**Survey of films that contain gallium: surface energy and mean nearest-neighbour distance**

Calculations with SevenNet-l3i5 in SevenNet 0.13.0 give the surface energy and mean nearest-neighbour distance of the 17 films that contain gallium listed below.

| crystal | crystal structure | film | surface energy (J/m²) | mean nearest-neighbour distance (Å) |
|---|---|---|---|---|
| Al2GaInN4(100) | I-4 | 9.2 Å | 2.4 | 1.88 |
| Ti2GaC(10-10) | P6_3/mmc | 10.5 Å | 2.1 | 2.25 |
| Al2Ga2GeO8(001) | C2/m | 22.9 Å | 1.2 | 1.85 |
| AlGaTeO6(100) | P-42_1m | 9.1 Å | 1.1 | 1.90 |
| Ga2CO(11-20) | P3m1 | 5.0 Å | 1.1 | 1.93 |
| AlGaAg2O4(11-20) | P-3m1 | 4.5 Å | 1.0 | 1.91 |
| GaCo2As(001) | P2_1 | 14.2 Å | 0.9 | 2.34 |
| Al2Ga3P5(11-20) | R3m | 5.8 Å | 0.8 | 2.35 |
| AlGa4AsP4(11-20) | R3m | 5.8 Å | 0.8 | 2.36 |
| AlGaInP3(11-20) | P3m1 | 4.0 Å | 0.6 | 2.35 |
| Ga2InAs3(010) | Imm2 | 18.7 Å | 0.5 | 2.51 |
| Ga2In3As5(100) | Imm2 | 8.4 Å | 0.4 | 2.55 |
| GaAlSb2(11-20) | R3m | 6.6 Å | 0.4 | 2.65 |
| Ga2SbP(100) | Pmn2_1 | 4.1 Å | 0.4 | 2.38 |
| MgGaIn2(110) | I-4m2 | 6.6 Å | 0.4 | 3.09 |
| Al2GaBi3(010) | Imm2 | 13.5 Å | 0.3 | 2.75 |
| Li2Ga2Se3S(010) | Cm | 7.9 Å | 0.2 | 2.36 |

Crystals with a larger mean nearest-neighbour distance mostly have a lower surface energy. Ga2In3As5(100) and Li2Ga2Se3S(010) go against the tendency. With 2.55 Å against 2.36 Å, the mean nearest-neighbour distance of Ga2In3As5(100) is larger, while its surface energy, 0.4 J/m², is higher than that of Li2Ga2Se3S(010), 0.2 J/m². With almost equal mean nearest-neighbour distances (1.88 Å and 1.91 Å), Al2GaInN4(100) and AlGaAg2O4(11-20) still differ clearly in surface energy, at 2.4 J/m² and 1.0 J/m².